Films with (100) faces: ionisation energy, band gap and electron affinity

The following table holds calculated values. It gives the ionisation energy, band gap and electron affinity for 9 films with (100) faces. The calculations used HSE06@PBE in GPAW. The structures used here were not relaxed with the same method. Their relaxation had been done with PBE.

```
crystal          crystal structure    film  ionisation energy (eV)  band gap (eV)  electron affinity (eV)
MgZnF4(100)                P-42_1m   9.5 Å                    10.9            6.9                     4.0
ZrO2(100)                 P4_2/nmc   9.1 Å                     6.2            4.7                     1.5
Li3AgBrCl3(100)               I4mm  10.3 Å                     7.0            4.2                     2.8
Nb2O5(100)                    C2/m  19.4 Å                     7.1            3.4                     3.7
YAlGaN3(100)                  P2_1  15.3 Å                     4.6            3.0                     1.6
Bi2Se3(100)                   Pnma   5.8 Å                     5.9            1.6                     4.3
LiP5(100)                   Pna2_1  10.5 Å                     4.9            1.3                     3.6
Al2SeS(100)                 Pmn2_1   5.6 Å                     5.4            1.3                     4.1
Al2Ga3AsP4(100)               Imm2   5.9 Å                     5.9            1.1                     4.8
```

As a rule, a larger band gap goes with a higher ionisation energy in this table. Compare YAlGaN3(100) with Al2Ga3AsP4(100). The band gap is larger for YAlGaN3(100) (3.0 eV against 1.1 eV). The ionisation energy is lower for YAlGaN3(100) (4.6 eV against 5.9 eV). This runs against the tendency.